We calculated the minimum direct gaps of 10 crystals of four elements with PBE0+D3(BJ). The runs were done in the unnamed plane-wave code. The table below collects the results. The geometries come from an earlier relaxation with PBEsol. We list the mean atomic mass for reference. It derives from the formula, not from the calculations.

| crystal | minimum direct gap (eV) | mean atomic mass (u) |
|---|---|---|
| Cd6TeSeS4 (P3m1) | 1.229 | 84.1 |
| LuYTa2O8 (C2) | 6.575 | 62.8 |
| YScTa2O8 (C2) | 6.365 | 52.0 |
| Ba2ZrTiO6 (Fm-3m) | 4.671 | 51.0 |
| Sr2HfTiO6 (Pmm2) | 5.218 | 49.8 |
| Sr2TiSnO6 (I4/m) | 5.479 | 43.8 |
| MgHfTiO5 (Amm2) | 5.657 | 41.3 |
| Sr2ZrTiO6 (I4/m) | 5.050 | 41.0 |
| LaScAl2O6 (P2_1/c) | 5.910 | 33.4 |
| ScAl2InO6 (P2_1/c) | 4.993 | 31.0 |

LuYTa2O8 has the largest minimum direct gap in the table, at 6.575 eV. Cd6TeSeS4 has the smallest, at 1.229 eV. The mean atomic mass and the minimum direct gap show no clear relation in this table.